Listed below are the density and band gap of 10 crystals of space group Cm that contain arsenic. All values were calculated with PBE using GPAW.

<table>
<tr><th>crystal</th><th>density (g/cm³)</th><th>band gap (eV)</th></tr>
<tr><td>Au2As2TeSe2S3</td><td>5.53</td><td>0.00</td></tr>
<tr><td>Ga5BAs6</td><td>5.08</td><td>0.33</td></tr>
<tr><td>Ta2Nb4AsP5</td><td>8.22</td><td>0.00</td></tr>
<tr><td>AlGa7As8</td><td>4.83</td><td>0.31</td></tr>
<tr><td>Al5InAs3P3</td><td>3.40</td><td>1.51</td></tr>
<tr><td>Al3In3Sb4As2</td><td>4.80</td><td>0.00</td></tr>
<tr><td>Al2Ga2SbAs3</td><td>4.45</td><td>0.36</td></tr>
<tr><td>TaNb3As6P2</td><td>7.54</td><td>0.00</td></tr>
<tr><td>Ga3InAs4</td><td>5.11</td><td>0.00</td></tr>
<tr><td>Al2Ga2Sb3As</td><td>4.64</td><td>0.28</td></tr>
</table>

The band gap mostly decreases as the density increases. This does not hold for Ga5BAs6 and Al3In3Sb4As2. The density of Ga5BAs6 is higher, 5.08 g/cm³ against 4.80 g/cm³, while its band gap is larger, 0.33 eV against 0.00 eV. Crystals that contain aluminium, 5 in number, have a mean band gap of 0.49 eV. For the others the mean is 0.07 eV.